We calculated the density of states near the Fermi level, volume per atom and band gap of 11 crystals that contain lead. The method was SCAN, and the program was VASP 6.6.1. Unlike the other columns, the mean atomic mass follows directly from the formula.

```
crystal                    mean atomic mass (u)  DOS within 0.2 eV of the Fermi level (states/eV per atom)  volume per atom (Å³)  band gap (eV)
GePb (P-3m1)                              139.9                                                       0.15                31.665          0.000
SiSn2Pb5 (R3m)                            162.7                                                       0.20                36.693          0.000
PbSbO3 (cubic perovskite)                  75.4                                                       0.15                14.329          0.000
ZrPb3 (I4/mmm)                            178.2                                                       0.57                26.366          0.000
GeSnPb2 (P-4m2)                           151.4                                                       0.19                34.859          0.000
InAgPb2 (P-6m2)                           159.3                                                       0.40                27.646          0.000
Si3Pb (R3m)                                72.9                                                       0.05                24.094          0.000
GePb4C3 (Amm2)                            117.2                                                       0.18                22.186          0.000
SiPbSb2 (R3m)                             119.7                                                       0.44                32.972          0.000
Ge5SnPb4 (Imm2)                           131.1                                                       0.14                31.172          0.000
PbC3 (P-4m2)                               60.8                                                       0.31                12.047          0.000
```

As a rule, the volume per atom is larger where the mean atomic mass is higher. The rule does not always hold. Among the departures from this tendency is ZrPb3. Its mean atomic mass of 178.2 u exceeds the 119.7 u of SiPbSb2, whereas its volume per atom (26.366 Å³) is smaller than the 32.972 Å³ found for SiPbSb2. The volume per atom is largest for SiSn2Pb5 (36.693 Å³) and smallest for PbC3 (12.047 Å³).